**Table of work function, surface energy and mean nearest-neighbour distance for films with (100) faces**

Listed below are 9 films with (100) faces with their work function, surface energy and mean nearest-neighbour distance. All values were computed with LDA using SIESTA.

| crystal | crystal structure | film | work function (eV) | surface energy (J/m²) | mean nearest-neighbour distance (Å) |
|---|---|---|---|---|---|
| WP(100) | Pnma | 5.7 Å | 5.11 | 2.749 | 2.416 |
| NiPdSi2(100) | P2_1 | 13.5 Å | 5.01 | 1.341 | 2.345 |
| PdSi(100) | Pnma | 11.1 Å | 4.97 | 2.058 | 2.399 |
| NiPtSi2(100) | Pmn2_1 | 5.2 Å | 4.78 | 2.119 | 2.279 |
| NiGe(100) | Pnma | 10.6 Å | 4.72 | 2.332 | 2.331 |
| InBi(100) | P4/nmm | 7.3 Å | 4.05 | 0.567 | 3.149 |
| TiSiGe(100) | Fdd2 | 3.7 Å | 3.95 | 2.022 | 2.480 |
| Sc2Ni2Sn(100) | P4/mbm | 10.5 Å | 2.94 | 1.911 | 2.527 |
| Ca2Au2Pb(100) | P4/mbm | 11.9 Å | 2.78 | 1.155 | 2.902 |

- Where the surface energy is higher, the mean nearest-neighbour distance is mostly smaller.
- An exception is WP(100). With a higher surface energy than NiPdSi2(100) (2.749 J/m² and 1.341 J/m²), it has the larger mean nearest-neighbour distance (2.416 Å and 2.345 Å).
- Of all entries, InBi(100) has the largest mean nearest-neighbour distance, at 3.149 Å. NiPtSi2(100) has the smallest, at 2.279 Å.